**Comparing mean nearest-neighbour distance, surface energy and work function across films with (11-20) faces**

The table gives calculated values for 11 films with (11-20) faces. It shows the mean nearest-neighbour distance, surface energy and work function. We used PBEsol in VASP for all of them.

| crystal | crystal structure | film | mean nearest-neighbour distance (Å) | surface energy (J/m²) | work function (eV) |
|---|---|---|---|---|---|
| Y(11-20) | hcp | 9.0 Å | 3.415 | 1.1 | 3.0 |
| ZrHf(11-20) | WC type | 9.5 Å | 3.004 | 1.9 | 3.2 |
| BaSi2(11-20) | P6/mmm | 4.1 Å | 2.681 | 0.7 | 3.3 |
| CaSi2(11-20) | CdI2 type | 9.7 Å | 2.609 | 0.9 | 4.0 |
| Re(11-20) | hcp | 4.1 Å | 2.520 | 3.7 | 4.5 |
| NiSb(11-20) | NiAs type | 7.8 Å | 2.505 | 1.1 | 4.7 |
| Al3NiPt(11-20) | P3m1 | 6.2 Å | 2.449 | 1.7 | 4.7 |
| GePb2C(11-20) | R3m | 9.9 Å | 2.271 | 0.9 | 4.0 |
| NiSi2(11-20) | P-3m1 | 4.3 Å | 2.265 | 1.3 | 4.7 |
| TaNbC2(11-20) | R-3m | 6.3 Å | 2.122 | 3.5 | 4.2 |
| ZnSiN2(11-20) | R-3m | 4.2 Å | 1.924 | 2.6 | 4.5 |

We split the table into two groups. The 3 crystals that contain nickel have a mean work function of 4.7 eV. The others average 3.8 eV. In most cases, a larger mean nearest-neighbour distance goes with a smaller work function. There may be exceptions. The trend does not hold for NiSb(11-20) and TaNbC2(11-20). NiSb(11-20) has a mean nearest-neighbour distance of 2.505 Å and TaNbC2(11-20) one of 2.122 Å. Still, the work function of NiSb(11-20) is larger: 4.7 eV against 4.2 eV.